For 11 crystals of space group Pm, density and band gap were calculated with TPSS, using VASP.

```
crystal      density (g/cm³)  band gap (eV)
Al3Ga2InN6              4.96           1.79
Al5InN6                 4.07           2.14
CoNi2PtSi4              7.99           0.00
Ga4As3P                 4.92           0.73
Cu2AgPd3Sn2            10.42           0.00
Cu2AgAu3Sn2            12.65           0.00
Ti2PdPtSi4              6.93           0.00
Al4GaInN6               4.52           1.98
MgZnCd8Se10             5.14           0.86
Al2Ga3InN6              5.38           1.47
Mg3CdSe2S2              3.31           2.20
```

Where the density is higher, the band gap is usually smaller. An exception: Al2Ga3InN6 has a higher density than Ga4As3P (5.38 g/cm³ against 4.92 g/cm³), while its band gap is larger (1.47 eV against 0.73 eV).